## Crystals that contain calcium: calculated density and band gap

For 18 crystals that contain calcium, density and band gap were computed using PBE in GPAW, and the results are collected below.

```json
[
  {"crystal": "CaZnH4", "structure": "Cmmm", "density (g/cm³)": 2.656, "band gap (eV)": 0.00},
  {"crystal": "CaZrAl2Se6", "structure": "I-42m", "density (g/cm³)": 4.803, "band gap (eV)": 0.00},
  {"crystal": "BaCaCu2Se4", "structure": "P4/mmm", "density (g/cm³)": 4.994, "band gap (eV)": 0.00},
  {"crystal": "SrCa2MgSn2", "structure": "Pmn2_1", "density (g/cm³)": 3.542, "band gap (eV)": 0.00},
  {"crystal": "CaPbO3", "structure": "cubic perovskite", "density (g/cm³)": 6.456, "band gap (eV)": 0.00},
  {"crystal": "Ca3SnO", "structure": "Pm-3m", "density (g/cm³)": 3.711, "band gap (eV)": 0.00},
  {"crystal": "CaLuAl4Ge4", "structure": "P2/m", "density (g/cm³)": 4.807, "band gap (eV)": 0.00},
  {"crystal": "CaMn3Te4", "structure": "P-3m1", "density (g/cm³)": 5.843, "band gap (eV)": 0.00},
  {"crystal": "CaMg4Hf", "structure": "P-6m2", "density (g/cm³)": 3.549, "band gap (eV)": 0.00},
  {"crystal": "Ca2MgGe2Pb", "structure": "P-4m2", "density (g/cm³)": 4.439, "band gap (eV)": 0.00},
  {"crystal": "BaCaAl7Ga", "structure": "P2", "density (g/cm³)": 3.208, "band gap (eV)": 0.00},
  {"crystal": "CaMg4Ta", "structure": "P-6m2", "density (g/cm³)": 3.631, "band gap (eV)": 0.00},
  {"crystal": "CaGaSiH", "structure": "P3m1", "density (g/cm³)": 3.291, "band gap (eV)": 0.29},
  {"crystal": "Ca3CO", "structure": "Pm-3m", "density (g/cm³)": 2.629, "band gap (eV)": 0.31},
  {"crystal": "SrCaLi2H6", "structure": "P4/mmm", "density (g/cm³)": 2.372, "band gap (eV)": 1.57},
  {"crystal": "Ca2TaBiO6", "structure": "I4/m", "density (g/cm³)": 6.506, "band gap (eV)": 2.49},
  {"crystal": "CaZr2PbO6", "structure": "I-42m", "density (g/cm³)": 6.324, "band gap (eV)": 3.30},
  {"crystal": "Rb2CaMgF6", "structure": "Fm-3m", "density (g/cm³)": 3.624, "band gap (eV)": 6.77}
]
```

- At 6.506 g/cm³, the density of Ca2TaBiO6 is the highest in the set, while SrCaLi2H6 sits at the bottom with 2.372 g/cm³.
- The density and the band gap do not follow each other in any clear way here.
- With densities of 3.631 g/cm³ and 3.624 g/cm³, CaMg4Ta and Rb2CaMgF6 are close, but their band gaps of 0.00 eV and 6.77 eV are not.